The following table summarizes the formation energy, volume per atom and band gap of 9 crystals that contain rubidium, as calculated with GPAW at the r2SCAN level.

| crystal | structure | formation energy (eV/atom) | volume per atom (Å³) | band gap (eV) |
|---|---|---|---|---|
| RbBi2 | cubic Laves | -0.3391 | 37.33 | 0.00 |
| RbIn6Ag4 | P-6m2 | -0.1216 | 24.12 | 0.00 |
| Rb2Cu2TeSe | P4mm | -0.6389 | 27.17 | 0.82 |
| Rb2S | antifluorite | -1.2335 | 38.89 | 2.37 |
| RbI | CsCl type | -1.8356 | 43.49 | 4.15 |
| Rb3Bi | Fm-3m | -0.4707 | 45.49 | 0.57 |
| Rb2TeCl6 | Fm-3m | -1.4905 | 29.79 | 2.75 |
| RbKNiF6 | F-43m | -2.4687 | 15.34 | 2.52 |
| RbZn4As3 | P4/mmm | -0.3967 | 22.33 | 0.29 |

The largest volume per atom in the table is found for Rb3Bi (45.49 Å³), and the smallest for RbKNiF6 (15.34 Å³). The volume per atom does not vary in any systematic way with the band gap for these crystals.